### A table of band gaps for crystals that contain silicon

Using PBE+D4 in CP2K 2026.2, we calculated the band gaps of 8 crystals that contain silicon, and the results are listed below. The structures used here had been relaxed beforehand with a different method, PBE. The mean atomic mass is not a calculated result. It follows directly from the formula. As is typical for PBE+D4, the calculated band gaps tend to be smaller than measured values.

```
crystal        structure  mean atomic mass (u)  band gap (eV)
ZnSiBi2              R3m                127.86           0.00
CuSi2P3             P3m1                 35.44           0.00
Mg2Zn2Si4P3N5         P1                 28.42           1.80
MgZnSi2N4             Pc                 25.24           3.36
Na2ZnSi2O6          Fdd2                 23.96           3.85
Si3N4               P31c                 20.04           4.72
Si3N4              I-43d                 20.04           4.03
SiO2            P6_3/mmc                 20.03           6.09
```

In most cases, the crystals with a larger band gap show a lower mean atomic mass.